We compute the shear modulus and Poisson's ratio of 11 crystals that contain iron with MEAM, using LAMMPS 22 Jul 2025, and collect the results in the table below.

```
crystal,structure,shear modulus (GPa),Poisson's ratio
MnFe2,CdI2 type,77.2,0.277
FeCo3,Fm-3m,76.8,0.340
Mn3Fe13,P4/mmm,82.3,0.287
Fe2CoNi2,P4/m,77.5,0.324
MnFe2Co,C2/m,68.6,0.331
MnFe4Ni11,Cm,80.1,0.304
MnFeCo3Ni3,P4mm,79.2,0.317
MnFeCo2,P2/m,58.3,0.362
Mn2FeCo3Ni6,Pmm2,78.0,0.319
Mn3Fe5,Im-3m,77.9,0.290
Mn4FeCo3,P4/mmm,40.5,0.391
```

- A higher Poisson's ratio mostly goes with a lower shear modulus in this set.
- MnFeCo3Ni3 and MnFe2 illustrate a departure: the Poisson's ratio is 0.317 for MnFeCo3Ni3 and 0.277 for MnFe2, but the shear modulus of MnFeCo3Ni3 (79.2 GPa) is higher than that of MnFe2 (77.2 GPa).
- With 82.3 GPa, Mn3Fe13 reaches the highest shear modulus of the set. Mn4FeCo3 marks the other end with 40.5 GPa.